**Crystals that contain iron: Fermi velocity, density of states near the Fermi level and maximum atomic spin moment**

For 10 crystals that contain iron I computed the Fermi velocity, density of states near the Fermi level and maximum atomic spin moment using MS2 as implemented in GPAW. The values are collected below. The crystal structures were relaxed beforehand with PBE, not with the method used here. Unlike the other columns, the mean atomic mass needs no calculation, since the formula fixes it.

| crystal | mean Fermi velocity (×10⁵ m/s) | DOS within 0.2 eV of the Fermi level (states/eV per atom) | max. spin moment of an atom (μB) | mean atomic mass (u) |
|---|---|---|---|---|
| MnFe (CsCl type) | 3.73 | 0.9 | 1.9 | 55.39 |
| AlFe3 (Fm-3m) | 2.69 | 1.0 | 2.3 | 48.63 |
| Fe3Si (Fm-3m) | 1.62 | 0.8 | 2.5 | 48.91 |
| FePd (CsCl type) | 3.39 | 1.0 | 3.1 | 81.13 |
| FeCo (CsCl type) | 4.94 | 0.5 | 3.0 | 57.39 |
| Fe3Ge (Fm-3m) | 3.33 | 0.8 | 2.4 | 60.04 |
| FeRh (CsCl type) | 3.12 | 0.9 | 3.3 | 79.38 |
| FeSe (NiAs type) | 3.03 | 1.0 | 2.3 | 67.41 |
| GaFe3 (Fm-3m) | 2.65 | 1.0 | 2.4 | 59.31 |
| FeTe (NiAs type) | 3.18 | 0.9 | 1.5 | 91.72 |

The maximum atomic spin moment ranges from 1.5 μB for FeTe to 3.3 μB for FeRh. I see no clear relation between the maximum atomic spin moment and the density of states near the Fermi level in this table.